Table of volume per atom and density for crystals that contain tellurium

The table below gives the volume per atom and density of 9 crystals that contain tellurium, calculated with CHGNet 0.3.0 in the chgnet package.

```
crystal	volume per atom (Å³)	density (g/cm³)
FeTe (NiAs type)	18.393	8.3
PtTe (NiAs type)	22.330	12.0
Zn5Te2Se2S (Imm2)	25.284	5.1
AsTe (rock salt)	26.040	6.5
HgZnTe2 (R-3m)	26.843	8.1
Zn2CdTe3 (P3m1)	31.567	5.5
SnPb4Te4Se (Imm2)	33.883	7.5
Mg3ZnCd2Te6 (Cm)	33.946	4.6
Ba2TeSe (P4/mmm)	40.870	4.9
```

Crystals with a larger volume per atom tend to have a lower density. The tendency does not hold for SnPb4Te4Se and Zn5Te2Se2S. Here the crystal with the larger volume per atom, SnPb4Te4Se (33.883 Å³ against 25.284 Å³), has the higher density (7.5 g/cm³ against 5.1 g/cm³). With a mean atomic mass of 153.7 u against 77.2 u for Zn5Te2Se2S, SnPb4Te4Se ends up the denser of the pair despite its larger volume per atom. Because density is mean atomic mass divided by volume per atom, the heavier atoms account for this entirely. The values of density span the interval between Mg3ZnCd2Te6, with 4.6 g/cm³, and PtTe, with 12.0 g/cm³.